### Comparison of crystals of three elements by calculated elastic constant C13 and elastic constant C33

For 10 crystals of three elements, the elastic constant C13 and elastic constant C33 were calculated with PET-OMat-S using UPET 0.3.1, and the results are given in the table. The column of mean atomic masses is given by the formula of each crystal rather than by the calculations.

\begin{tabular}{lrrr}
\hline
crystal & C13 (GPa) & mean atomic mass (u) & C33 (GPa) \\
\hline
CrMoN2 (P6\_3/mmc) & 198.9 & 43.99 & 824.4 \\
Ta2Nb3N5 (P-6m2) & 148.5 & 71.07 & 772.7 \\
CrWP2 (P3m1) & 162.9 & 74.45 & 446.2 \\
Sc7AlN8 (R-3m) & 86.3 & 28.36 & 426.6 \\
SnC5N8 (I-4) & 76.4 & 20.77 & 415.4 \\
Hf3Sn3N8 (R-3m) & 108.3 & 71.69 & 316.1 \\
Fe6CoPt (R-3m) & 95.5 & 73.64 & 313.5 \\
ZrSi2C3 (I-4m2) & 121.5 & 30.57 & 297.3 \\
Li7VO6 (R3) & 58.9 & 13.97 & 162.2 \\
Fe2SbBr (R-3m) & 27.4 & 78.34 & 60.9 \\
\hline
\end{tabular}

In most cases, the elastic constant C13 is higher where the elastic constant C33 is higher. One deviation is seen for Sc7AlN8 compared with ZrSi2C3: the elastic constant C33 is higher for Sc7AlN8 (426.6 GPa) than for ZrSi2C3 (297.3 GPa), whereas the elastic constant C13 of Sc7AlN8 (86.3 GPa) is lower than that of ZrSi2C3 (121.5 GPa). A further exception is given by SnC5N8 and Fe6CoPt: SnC5N8 has the higher elastic constant C33 (415.4 GPa against 313.5 GPa), yet its elastic constant C13 of 76.4 GPa is lower than that of Fe6CoPt (95.5 GPa). For the remaining crystals the mean elastic constant C33 is 256.0 GPa, whereas for the 5 crystals that contain nitrogen it is 551.0 GPa.